# Computed maximum shift of a host atom, outward shift of the neighbours and defect formation energy of germanium vacancies in crystals that contain germanium

The table lists 14 germanium vacancies in crystals that contain germanium. For each one it gives the maximum shift of a host atom, outward shift of the neighbours and defect formation energy. All values were calculated with PBEsol in GPAW 26.7.0.

```
crystal    crystal structure                                                                 defect  max. shift of a host atom (Å)  mean outward shift of neighbours (Å)  defect formation energy (eV)
SiGeN2O                   Cm                                           Ge vacancy, cell of 29 atoms                          0.508                                -0.098                         10.18
ZnGeP2                 P-4m2                                           Ge vacancy, cell of 31 atoms                          0.279                                -0.257                          3.92
Si5Ge                  I-4m2                                           Ge vacancy, cell of 29 atoms                          0.509                                -0.427                          3.27
Si3Ge5Sn2              I-4m2                             Ge vacancy (site 1 of 3), cell of 29 atoms                          0.419                                -0.371                          3.13
SiGe             zinc blende                                           Ge vacancy, cell of 53 atoms                          0.280                                -0.280                          2.88
Ge                  I4_1/amd  Ge vacancy, +0.5% biaxial strain in the (001) plane, cell of 31 atoms                          0.385                                -0.382                          2.55
SiGe7                   C2/m                             Ge vacancy (site 4 of 5), cell of 31 atoms                          0.452                                -0.379                          2.55
Mg8SiGe3               Pm-3m                                           Ge vacancy, cell of 23 atoms                          0.046                                -0.046                          2.29
ZrGeSb                P4/nmm                                           Ge vacancy, cell of 23 atoms                          0.040                                -0.005                          2.19
GeSn                wurtzite                                           Ge vacancy, cell of 35 atoms                          0.474                                -0.421                          1.34
GeP3                    R-3m                                           Ge vacancy, cell of 31 atoms                          0.096                                 0.065                          1.29
Ba3Ge4                  Cmmm                             Ge vacancy (site 1 of 4), cell of 27 atoms                          0.194                                -0.157                          0.16
Si5GeC2                 Amm2                                           Ge vacancy, cell of 31 atoms                          0.426                                -0.278                         -0.42
Ge3C                   P-6m2                             Ge vacancy (site 3 of 3), cell of 31 atoms                          0.630                                -0.519                         -0.56
```

The outward shift of the neighbours and the maximum shift of a host atom tend to move in opposite directions. Where the outward shift of the neighbours is larger, the maximum shift of a host atom is usually smaller. Not every crystal fits. The Ge vacancy in SiGeN2O has a larger outward shift of the neighbours than the Ge vacancy in Ge, -0.098 Å against -0.382 Å. Yet its maximum shift of a host atom is larger, 0.508 Å against 0.385 Å. At the top for maximum shift of a host atom stands the Ge vacancy in Ge3C, with 0.630 Å. At the bottom stands the Ge vacancy in ZrGeSb, with 0.040 Å.

Each defect is neutral. Its energy is given for atoms exchanged with the pure elements.